# Computed mean nearest-neighbour distance and density of states near the Fermi level of crystals that contain iridium

The table below lists mean nearest-neighbour distance and density of states near the Fermi level for 12 crystals that contain iridium, all calculated with PBE in the unnamed code.

```
crystal             mean nearest-neighbour distance (Å)  DOS within 0.2 eV of the Fermi level (states/eV per atom)
IrMoO5 (Amm2)                                     1.894                                                        0.3
Ti2Pt3Ir3B2 (P4mm)                                2.196                                                        0.5
Ta2Pt3Ir3B2 (P4mm)                                2.221                                                        0.4
Hf2Pt3Ir3B2 (P4mm)                                2.228                                                        0.4
Zr2Pt3Ir3B2 (P4mm)                                2.234                                                        0.4
Ni3IrSi4 (Pm)                                     2.323                                                        0.3
Ni3IrSi2Ge2 (I4mm)                                2.429                                                        0.2
V3Ir (Pm-3n)                                      2.462                                                        0.7
NiPtIr3Si5 (P4mm)                                 2.567                                                        0.5
IrRu2 (C2/m)                                      2.650                                                        0.9
Rh5Ir (C2/m)                                      2.701                                                        1.3
RhIr3 (C2/m)                                      2.716                                                        1.0
```

The density of states near the Fermi level runs from 0.2 states/eV per atom for Ni3IrSi2Ge2 up to 1.3 states/eV per atom for Rh5Ir. As a rule, crystals with a larger mean nearest-neighbour distance here also have a higher density of states near the Fermi level, though not every pair follows it. Look at Ni3IrSi2Ge2 and Ti2Pt3Ir3B2 to see that the rule is not strict: Ni3IrSi2Ge2 has a larger mean nearest-neighbour distance (2.429 Å against 2.196 Å), but a lower density of states near the Fermi level (0.2 states/eV per atom against 0.5 states/eV per atom). A further counterexample: Ni3IrSi4 has a larger mean nearest-neighbour distance than Ta2Pt3Ir3B2, 2.323 Å compared with 2.221 Å, and still its density of states near the Fermi level (0.3 states/eV per atom) is lower than that of Ta2Pt3Ir3B2 (0.4 states/eV per atom). If we split the table, the 3 crystals that contain silicon average 0.3 states/eV per atom in density of states near the Fermi level, the remaining ones 0.7 states/eV per atom.